Collected here are the maximum shift of a host atom and density of states near the Fermi level of 8 silicon vacancies. None of the values is taken from experiment, since each was obtained in a PBE calculation with VASP.

| crystal | crystal structure | defect | max. shift of a host atom (Å) | DOS within 0.4 eV of the Fermi level (states/eV per atom) |
|---|---|---|---|---|
| VWMo2Si8 | I-4m2 | Si vacancy (next to 2 Mo, 5 Si, 2 V and 1 W), cell of 23 atoms | 0.101 | 0.46 |
| Hf2TiWSi8 | C222 | Si vacancy (next to 3 Hf, 9 Si, 1 Ti and 1 W), cell of 23 atoms | 0.132 | 0.37 |
| W3Si5Ge | Cm | Si vacancy (site 3 of 5), cell of 26 atoms | 0.143 | 0.33 |
| Ni3RuSi8 | Cmmm | Si vacancy (next to 2 Ni, 2 Ru and 6 Si), cell of 23 atoms | 0.105 | 0.30 |
| PdSi | Pnma | Si vacancy, cell of 31 atoms | 0.101 | 0.27 |
| PdPtSi2 | P2_1/m | Si vacancy (site 1 of 2), cell of 31 atoms | 0.084 | 0.24 |
| PdPt3Si4 | Pm | Si vacancy (site 1 of 4), cell of 31 atoms | 0.129 | 0.24 |
| Si7C | P-43m | Si vacancy (next to 4 Si), cell of 31 atoms | 0.462 | 0.13 |

The values of maximum shift of a host atom give no useful indication of the density of states near the Fermi level within this set of crystals. The density of states near the Fermi level of the Si vacancy in VWMo2Si8, 0.46 states/eV per atom, is the highest in the set, whereas that of the Si vacancy in Si7C, 0.13 states/eV per atom, is the lowest. The mean density of states near the Fermi level amounts to 0.39 states/eV per atom among the 3 crystals that contain tungsten and to 0.24 states/eV per atom among the remaining ones.